Below are the maximum gap near the Fermi level and distance to the site's neighbours of 12 arsenic-doped crystals. All values were calculated with PBEsol using VASP 6.6.1.

```json
[
  {"crystal": "PbTe", "crystal structure": "rock salt", "defect": "As-doped, cell of 32 atoms", "max. gap near the Fermi level (eV)": 0.5, "mean distance to neighbours (Å)": 3.0219},
  {"crystal": "MgIn2S4", "crystal structure": "I4_1/amd", "defect": "As-doped, cell of 28 atoms", "max. gap near the Fermi level (eV)": 0.9, "mean distance to neighbours (Å)": 2.6687},
  {"crystal": "Cd2TeSe", "crystal structure": "R3m", "defect": "As-doped, cell of 28 atoms", "max. gap near the Fermi level (eV)": 0.3, "mean distance to neighbours (Å)": 2.5730},
  {"crystal": "MoS2", "crystal structure": "–", "defect": "As-doped, sheet, cell of 36 atoms", "max. gap near the Fermi level (eV)": 1.7, "mean distance to neighbours (Å)": 2.5641},
  {"crystal": "GaAlP2", "crystal structure": "P-4m2", "defect": "As-doped, cell of 32 atoms", "max. gap near the Fermi level (eV)": 1.4, "mean distance to neighbours (Å)": 2.4318},
  {"crystal": "GaP", "crystal structure": "zinc blende", "defect": "As-doped, cell of 32 atoms", "max. gap near the Fermi level (eV)": 1.4, "mean distance to neighbours (Å)": 2.4243},
  {"crystal": "Al3InN4", "crystal structure": "P-43m", "defect": "As-doped, cell of 32 atoms", "max. gap near the Fermi level (eV)": 1.1, "mean distance to neighbours (Å)": 2.3229},
  {"crystal": "GaAlN2", "crystal structure": "Pmn2_1", "defect": "As-doped, cell of 32 atoms", "max. gap near the Fermi level (eV)": 2.0, "mean distance to neighbours (Å)": 2.2709},
  {"crystal": "AlGa5N6", "crystal structure": "R3", "defect": "As-doped, cell of 48 atoms", "max. gap near the Fermi level (eV)": 1.7, "mean distance to neighbours (Å)": 2.2648},
  {"crystal": "BP", "crystal structure": "Imm2", "defect": "As-doped, −1.2% biaxial strain in the (110) plane, cell of 32 atoms", "max. gap near the Fermi level (eV)": 0.9, "mean distance to neighbours (Å)": 2.0236},
  {"crystal": "LiTaO3", "crystal structure": "R3c", "defect": "As-doped, cell of 40 atoms", "max. gap near the Fermi level (eV)": 2.7, "mean distance to neighbours (Å)": 1.8817},
  {"crystal": "NbPO5", "crystal structure": "P4/nmm", "defect": "As-doped, cell of 28 atoms", "max. gap near the Fermi level (eV)": 3.3, "mean distance to neighbours (Å)": 1.6847}
]
```

With 3.0219 Å, As-doped PbTe has the largest distance to the site's neighbours listed, while As-doped NbPO5 has the smallest at 1.6847 Å. As a rule, a larger distance to the site's neighbours goes with a smaller maximum gap near the Fermi level in this table, though not in every case. Not every pair follows this. For As-doped MoS2, the distance to the site's neighbours is larger than for As-doped BP (2.5641 Å against 2.0236 Å), but the maximum gap near the Fermi level is larger (1.7 eV against 0.9 eV). As-doped Cd2TeSe and As-doped MoS2 have nearly the same distance to the site's neighbours (2.5730 Å and 2.5641 Å) but clearly different maximum gap near the Fermi level, 0.3 eV against 1.7 eV.